Calculations with MACE-MPA-0, performed in MACE, yield the formation energy, volume per atom and density of the 19 crystals that contain aluminium listed below. No calculation enters the mean atomic mass, which is given by the formula of each crystal.

```json
[
  {"crystal": "AlN", "structure": "WC type", "formation energy (eV/atom)": -0.71, "mean atomic mass (u)": 20.49, "volume per atom (Å³)": 9.08, "density (g/cm³)": 3.75},
  {"crystal": "ScAlBN3", "structure": "P3m1", "formation energy (eV/atom)": -1.01, "mean atomic mass (u)": 20.79, "volume per atom (Å³)": 10.24, "density (g/cm³)": 3.37},
  {"crystal": "Li3AlGa2O6", "structure": "Cm", "formation energy (eV/atom)": -2.19, "mean atomic mass (u)": 23.60, "volume per atom (Å³)": 10.99, "density (g/cm³)": 3.57},
  {"crystal": "AlGa2N3", "structure": "I-4m2", "formation energy (eV/atom)": -0.83, "mean atomic mass (u)": 34.74, "volume per atom (Å³)": 11.33, "density (g/cm³)": 5.09},
  {"crystal": "AlIn2Cu3O6", "structure": "C2/m", "formation energy (eV/atom)": -1.56, "mean atomic mass (u)": 45.27, "volume per atom (Å³)": 12.91, "density (g/cm³)": 5.82},
  {"crystal": "Sr3Al2O6", "structure": "I4/mmm", "formation energy (eV/atom)": -3.04, "mean atomic mass (u)": 37.53, "volume per atom (Å³)": 13.24, "density (g/cm³)": 4.71},
  {"crystal": "TaAlCoCu", "structure": "P4mm", "formation energy (eV/atom)": -0.27, "mean atomic mass (u)": 82.60, "volume per atom (Å³)": 13.40, "density (g/cm³)": 10.23},
  {"crystal": "Al6Co2NiCuAg2", "structure": "Pmm2", "formation energy (eV/atom)": -0.30, "mean atomic mass (u)": 51.48, "volume per atom (Å³)": 13.54, "density (g/cm³)": 6.31},
  {"crystal": "AlCuW", "structure": "Imma", "formation energy (eV/atom)": -0.06, "mean atomic mass (u)": 91.46, "volume per atom (Å³)": 13.57, "density (g/cm³)": 11.19},
  {"crystal": "Al4CoPt", "structure": "I422", "formation energy (eV/atom)": -0.57, "mean atomic mass (u)": 60.32, "volume per atom (Å³)": 15.12, "density (g/cm³)": 6.62},
  {"crystal": "Ti3Al8Mo", "structure": "Imm2", "formation energy (eV/atom)": -0.37, "mean atomic mass (u)": 37.95, "volume per atom (Å³)": 15.58, "density (g/cm³)": 4.04},
  {"crystal": "AlBiO4", "structure": "I-4", "formation energy (eV/atom)": -1.63, "mean atomic mass (u)": 49.99, "volume per atom (Å³)": 19.68, "density (g/cm³)": 4.22},
  {"crystal": "La2Al8Ni", "structure": "P4/mmm", "formation energy (eV/atom)": -0.36, "mean atomic mass (u)": 50.22, "volume per atom (Å³)": 19.96, "density (g/cm³)": 4.18},
  {"crystal": "Al4GaAs3P2", "structure": "I-4m2", "formation energy (eV/atom)": -0.50, "mean atomic mass (u)": 46.44, "volume per atom (Å³)": 22.32, "density (g/cm³)": 3.46},
  {"crystal": "Al5As4P", "structure": "Imm2", "formation energy (eV/atom)": -0.51, "mean atomic mass (u)": 46.56, "volume per atom (Å³)": 22.80, "density (g/cm³)": 3.39},
  {"crystal": "Al4SbAs2P", "structure": "R3m", "formation energy (eV/atom)": -0.40, "mean atomic mass (u)": 51.31, "volume per atom (Å³)": 23.94, "density (g/cm³)": 3.56},
  {"crystal": "Al2SbP", "structure": "R3m", "formation energy (eV/atom)": -0.32, "mean atomic mass (u)": 51.67, "volume per atom (Å³)": 24.72, "density (g/cm³)": 3.47},
  {"crystal": "Al8In2Sb5P5", "structure": "Cm", "formation energy (eV/atom)": -0.30, "mean atomic mass (u)": 60.46, "volume per atom (Å³)": 25.69, "density (g/cm³)": 3.91},
  {"crystal": "AlIn5Sb6", "structure": "Cm", "formation energy (eV/atom)": -0.12, "mean atomic mass (u)": 110.97, "volume per atom (Å³)": 34.95, "density (g/cm³)": 5.27}
]
```

The mean atomic mass and the volume per atom tend to rise together across the table. The tendency does not hold for TaAlCoCu and Al5As4P. With a mean atomic mass of 82.60 u, TaAlCoCu exceeds Al5As4P (46.56 u), but the volume per atom of TaAlCoCu, 13.40 Å³, is smaller than that of Al5As4P, 22.80 Å³.

A mean volume per atom of 27.33 Å³ is found for the 4 crystals that contain antimony, and one of 14.92 Å³ for the rest. With almost equal mean atomic mass, at 51.48 u for Al6Co2NiCuAg2 and 51.67 u for Al2SbP, the two crystals differ distinctly in volume per atom, at 13.54 Å³ and 24.72 Å³ respectively.